For 8 films that contain nickel, the table gives the surface energy, net spin moment per atom and work function as calculated with PBE. The calculations were run in GPAW.

| crystal | crystal structure | film | surface energy (J/m²) | net moment per atom (μB) | work function (eV) |
|---|---|---|---|---|---|
| NiAu2Pd(110) | P4/mmm | 8.3 Å | 1.2 | 0.194 | 5.2 |
| CoNiPt(001) | P2/m | 6.4 Å | 1.4 | 1.038 | 5.0 |
| FeNiB2(010) | Amm2 | 4.4 Å | 2.9 | 0.440 | 4.7 |
| FeNiPtMo(110) | P4mm | 7.6 Å | 2.3 | 0.834 | 4.7 |
| AlCoNi(110) | half-Heusler | 9.7 Å | 1.4 | 0.432 | 4.6 |
| MnNi2Ge(110) | Heusler | 8.2 Å | 1.3 | 1.082 | 4.5 |
| MnNi(110) | CsCl type | 4.1 Å | 1.7 | 2.250 | 4.4 |
| Mn2NiAg(110) | P4/mmm | 8.1 Å | 1.3 | 2.139 | 4.3 |

The work function ranges from 4.3 eV for Mn2NiAg(110) to 5.2 eV for NiAu2Pd(110). Crystals with a larger work function mostly have a smaller net spin moment per atom. This does not hold for CoNiPt(001) and AlCoNi(110). Although CoNiPt(001) has a larger work function, 5.0 eV against 4.6 eV, its net spin moment per atom of 1.038 μB is larger than the 0.432 μB of AlCoNi(110). On average, the work function is 4.4 eV for the 3 crystals that contain manganese and 4.8 eV for the remaining ones.